Here we summarize LDA calculations in Quantum ESPRESSO of the Poisson's ratio, Young's modulus and effective electron mass for 12 crystals that contain magnesium.

```
crystal	Poisson's ratio	Young's modulus (GPa)	electron mass (mₑ)
MgHgS2 (R3m)	0.380	45.95	0.093
MgHgO2 (R-3m)	0.378	85.56	0.375
MgTe (wurtzite)	0.364	31.84	0.165
MgCd2Te2Se (P3m1)	0.353	40.46	0.088
MgZn2Se3 (P3m1)	0.337	62.74	0.112
Ba3MgO4 (Pm-3m)	0.288	116.97	0.247
MgGeN2 (I-42d)	0.286	212.68	0.249
Mg2SiGeO6 (R3)	0.255	297.14	0.430
K2Mg2SbP (Imma)	0.251	44.47	0.168
MgSe (rock salt)	0.222	115.72	0.280
CaMgGe (half-Heusler)	0.220	81.30	0.339
MgO (rock salt)	0.187	324.41	0.363
```

The effective electron mass is largest for Mg2SiGeO6, with 0.430 mₑ, and smallest for MgCd2Te2Se, with 0.088 mₑ. Crystals with a larger effective electron mass mostly have a higher Young's modulus as well, though the trend is not strict. The trend does not hold for MgHgO2 and MgGeN2. With 0.375 mₑ against 0.249 mₑ, MgHgO2 has the larger effective electron mass, and still its Young's modulus, at 85.56 GPa, is lower than that of MgGeN2, at 212.68 GPa. Averaged over the 4 crystals that contain oxygen, the effective electron mass is 0.354 mₑ. For the rest of the table it is 0.187 mₑ.

Not every crystal here is known to be makeable. Calculations like these cannot show that, and some of the crystals exist only on paper.